# Calculated gap between filled and empty levels and maximum atomic spin moment of sulfur-doped crystals

The table collects PBEsol results from Quantum ESPRESSO for the gap between filled and empty levels and maximum atomic spin moment of 10 sulfur-doped crystals.

| crystal | crystal structure | defect | gap between filled and empty levels (eV) | max. spin moment of an atom (μB) |
|---|---|---|---|---|
| RbF | rock salt | S-doped, cell of 32 atoms | 0.00 | 0.7 |
| LiH2N | I-4 | S-doped, cell of 32 atoms | 0.64 | 0.2 |
| PbClF | P4/nmm | S-doped, cell of 24 atoms | 0.17 | 0.6 |
| Sr2H2BrCl | P4mm | S-doped, cell of 24 atoms | 0.00 | 0.4 |
| SrSnF4 | R-3m | S-doped, cell of 24 atoms | 0.00 | 0.3 |
| MgF2 | Pa-3 | S-doped, cell of 24 atoms | 1.09 | 0.5 |
| PbF2 | R-3m | S-doped, −3% biaxial strain in the (111) plane, cell of 24 atoms | 0.00 | 0.4 |
| Cs2YAgCl6 | Fm-3m | S-doped, cell of 30 atoms | 0.00 | 0.4 |
| AlH6ClO4 | C2/c | S-doped, cell of 48 atoms | 0.50 | 0.4 |
| SrF2 | Pnma | S-doped, cell of 24 atoms | 0.37 | 0.7 |

Crystals that contain fluorine, 6 in number, reach a mean maximum atomic spin moment of 0.5 μB, while the others reach 0.4 μB. Knowing the maximum atomic spin moment of a crystal here says little about its gap between filled and empty levels.